Calculated electron affinity, ionisation energy and band gap of films that contain sulfur

The table below lists the electron affinity, ionisation energy and band gap of 9 films that contain sulfur. All values were calculated with LAK in VASP 6.6.1. For the relaxation of the crystal structures, which was done before these calculations, r2SCAN had been used.

| crystal | crystal structure | film | electron affinity (eV) | ionisation energy (eV) | band gap (eV) |
|---|---|---|---|---|---|
| PbSO3(010) | P2_1/m | 5.4 Å | 2.7 | 6.45 | 3.737 |
| Ga2SeS(110) | Pmn2_1 | 10.4 Å | 4.0 | 5.87 | 1.906 |
| HgS(110) | zinc blende | 22.9 Å | 5.3 | 5.83 | 0.486 |
| HgPbS2(11-20) | R3m | 4.1 Å | 3.1 | 5.40 | 2.313 |
| Li2S(11-20) | P6_3/mmc | 7.8 Å | 1.6 | 5.39 | 3.749 |
| Pb2TeS(11-20) | R-3m | 8.9 Å | 3.3 | 4.80 | 1.504 |
| Na4SeS(101) | P4/mmm | 7.7 Å | 1.5 | 4.26 | 2.784 |
| Na2S(111) | antifluorite | 3.8 Å | 1.5 | 4.25 | 2.740 |
| K2S(111) | antifluorite | 8.6 Å | 1.0 | 3.41 | 2.384 |

In general, the electron affinity tends to be smaller where the band gap is larger. This is a tendency, not a strict rule. Not all crystals follow the trend, as PbSO3(010) and K2S(111) show. The band gap is larger for PbSO3(010) (3.737 eV versus 2.384 eV), but the electron affinity of PbSO3(010), 2.7 eV, is larger than that of K2S(111), 1.0 eV. The largest band gap in the table is found for Li2S(11-20) (3.749 eV), and the smallest band gap for HgS(110) (0.486 eV).